# Density of states near the Fermi level and substitution energy in fluorine-doped crystals that contain oxygen, calculated values

The table lists the density of states near the Fermi level and substitution energy of 9 fluorine-doped crystals that contain oxygen, calculated with PBE in VASP 6.6.1.

| crystal | crystal structure | defect | DOS within 0.4 eV of the Fermi level (states/eV per atom) | substitution energy (eV) |
|---|---|---|---|---|
| CuBiTeO | P4/nmm | F-doped, cell of 32 atoms | 0.16 | −0.16 |
| Ba3Ti2TaO9 | P-3m1 | F-doped, cell of 30 atoms | 0.27 | −0.07 |
| TiNbIr2O8 | Cmmm | F-doped, cell of 24 atoms | 0.30 | −0.30 |
| LiTiO2 | P4/mmm | F-doped, cell of 32 atoms | 0.34 | 0.38 |
| ZrNbO4 | P-4m2 | F-doped, cell of 24 atoms | 0.47 | 0.86 |
| IrO2 | P4_2/mnm | F-doped, cell of 24 atoms | 0.49 | 0.35 |
| Hf3O | R-3c | F-doped, cell of 32 atoms | 0.50 | 2.29 |
| RhO2 | P4_2/mnm | F-doped, cell of 24 atoms | 0.59 | −0.64 |
| CuO | P4_2/mmc | F-doped, cell of 32 atoms | 0.61 | −0.53 |

No clear link between the density of states near the Fermi level and the substitution energy appears in these data. Averaged over the 3 crystals that contain titanium, the density of states near the Fermi level is 0.30 states/eV per atom, against 0.47 states/eV per atom for the rest. At 0.61 states/eV per atom, the density of states near the Fermi level of F-doped CuO is the highest in the table. That of F-doped CuBiTeO, at 0.16 states/eV per atom, is the lowest.